This table gives the elastic constant C44, Poisson's ratio and band gap of 9 crystals with the half-Heusler structure. The values are results of calculations with WC in GPAW 26.7.0.

```json
[
  {"crystal": "ZrNiSn", "C44 (GPa)": 72, "Poisson's ratio": 0.254, "band gap (eV)": 0.508},
  {"crystal": "ScNiP", "C44 (GPa)": 79, "Poisson's ratio": 0.272, "band gap (eV)": 0.592},
  {"crystal": "ZrCoP", "C44 (GPa)": 83, "Poisson's ratio": 0.289, "band gap (eV)": 1.303},
  {"crystal": "ScPdP", "C44 (GPa)": 62, "Poisson's ratio": 0.353, "band gap (eV)": 0.607},
  {"crystal": "HfNiSn", "C44 (GPa)": 79, "Poisson's ratio": 0.251, "band gap (eV)": 0.392},
  {"crystal": "ZrCoAs", "C44 (GPa)": 83, "Poisson's ratio": 0.275, "band gap (eV)": 1.230},
  {"crystal": "ScNiSb", "C44 (GPa)": 70, "Poisson's ratio": 0.239, "band gap (eV)": 0.269},
  {"crystal": "ScNiBi", "C44 (GPa)": 57, "Poisson's ratio": 0.253, "band gap (eV)": 0.178},
  {"crystal": "TiInAu", "C44 (GPa)": 56, "Poisson's ratio": 0.332, "band gap (eV)": 0.429}
]
```

Crystals with a larger band gap tend to have a higher Poisson's ratio as well. The rule is not strict. Not every pair follows this. ScNiP has a band gap of 0.592 eV, and TiInAu one of 0.429 eV. The Poisson's ratio of ScNiP is lower, however, at 0.272 compared with 0.332. Another exception appears when ZrCoP is compared with ScPdP. ZrCoP has a larger band gap (1.303 eV against 0.607 eV). Its Poisson's ratio is still lower (0.289 against 0.353). On average, the band gap is 1.014 eV for the 3 crystals that contain zirconium, and 0.411 eV for the rest. Of all entries, ZrCoP has the largest band gap (1.303 eV). At the other end stands ScNiBi, with 0.178 eV.

With WC, calculated band gaps tend to fall below measured values.